# Change in volume per atom and substitution energy in a set of gallium-doped crystals

Here I have collected change in volume per atom and substitution energy for 13 gallium-doped crystals. All values were calculated with PET-OMat-S, using UPET 0.3.1.

```
crystal,crystal structure,defect,change in volume (%),substitution energy (eV)
AlNiCuRu,F-43m,"Ga-doped, cell of 32 atoms",0.8,-0.7
Ge5Sn,P3m1,"Ga-doped, cell of 24 atoms",-2.3,-0.2
Si6GeSn5,P3m1,"Ga-doped, cell of 36 atoms",-1.3,-0.1
SiGe5,P3m1,"Ga-doped, cell of 24 atoms",0.8,0.1
Ge,diamond,"Ga-doped, cell of 32 atoms",0.0,0.1
AlAgTe2,I-42d,"Ga-doped, cell of 32 atoms",0.1,0.3
Mg2CdSnSe4,P4/mmm,"Ga-doped, cell of 32 atoms",-0.6,0.3
Al2AsP,Cm,"Ga-doped, −3.6% biaxial strain in the (11-20) plane, cell of 36 atoms",0.0,0.4
Pt2Si,I4/mmm,"Ga-doped, cell of 24 atoms",0.6,0.4
CoSi,P2_13,"Ga-doped, cell of 32 atoms",0.9,0.7
AlInO3,R3c,"Ga-doped, cell of 40 atoms",1.2,3.0
LiSi2N3,Cmc2_1,"Ga-doped, cell of 36 atoms",2.2,3.3
Co3PdSi4,R3,"Ga-doped, cell of 32 atoms",3.0,3.4
```

In most pairs of crystals, the one with the higher substitution energy also has the larger change in volume per atom. Ga-doped Mg2CdSnSe4 and Ga-doped AlNiCuRu go against this tendency. Ga-doped Mg2CdSnSe4 has the higher substitution energy (0.3 eV against -0.7 eV), yet its change in volume per atom is smaller (-0.6 % against 0.8 %). The change in volume per atom is largest for Ga-doped Co3PdSi4, with 3.0 %, and smallest for Ga-doped Ge5Sn, with -2.3 %. The defect energies are for neutral defects, with atoms exchanged with the pure elements.